Band gap and volume per atom of crystals that contain oxygen

For 19 crystals that contain oxygen, the band gap and volume per atom were calculated with PBEsol using VASP 6.6.1, and the results are given below. No calculation is required for the mean atomic mass, which is fixed by the formula.

```
crystal	structure	mean atomic mass (u)	band gap (eV)	volume per atom (Å³)
TiSiO4	P2_1/c	23.32	1.5	9.05
LiCoO2	R-3m	24.47	1.0	7.89
ZnCu2O4	spinel	36.64	0.0	10.15
Zr3TiO8	Amm2	37.46	2.7	10.79
ZnCdFe4O8	F-43m	37.80	0.0	10.98
SiGeSn2O8	P-4m2	38.84	2.5	23.48
Sr3Ti2O7	I4/mmm	39.22	1.9	12.77
Na6WPbO8	P2	41.06	1.8	12.65
Sc2AlAg3O6	C2/m	44.71	2.0	12.65
NiCuSn2O6	R3	45.57	0.0	11.15
BaGe2SnO7	Imma	46.66	0.9	11.80
SrCaTiPbO6	I-4	47.88	1.8	12.80
LaLuSc2O6	P-3m1	49.98	3.1	13.88
SiSn6O8	P6_3mc	57.89	1.6	17.95
CaInAsO	P6_3mc	61.45	0.8	20.95
CsZr2BiO6	P4/mmm	62.03	2.0	14.33
NdInSO	P4/nmm	76.78	0.0	19.57
CsAuO2	Cmcm	90.47	1.6	24.15
ZrPb2O	Cmmm	130.41	0.0	24.14
```

In general, a higher mean atomic mass goes with a larger volume per atom in this table, although the relation does not hold for every pair. An exception to this tendency is SrCaTiPbO6: its mean atomic mass is higher than that of SiGeSn2O8 (47.88 u against 38.84 u), yet its volume per atom is smaller (12.80 Å³ against 23.48 Å³). Of all entries, CsAuO2 has the largest volume per atom, at 24.15 Å³, and LiCoO2 the smallest, at 7.89 Å³. Although the mean atomic mass is almost equal for SiGeSn2O8 and Sr3Ti2O7, at 38.84 u and 39.22 u, the volume per atom differs markedly: 23.48 Å³ for SiGeSn2O8 against 12.77 Å³ for Sr3Ti2O7.

The ability to make all of these crystals is not demonstrated by the calculations. Some exist only on paper.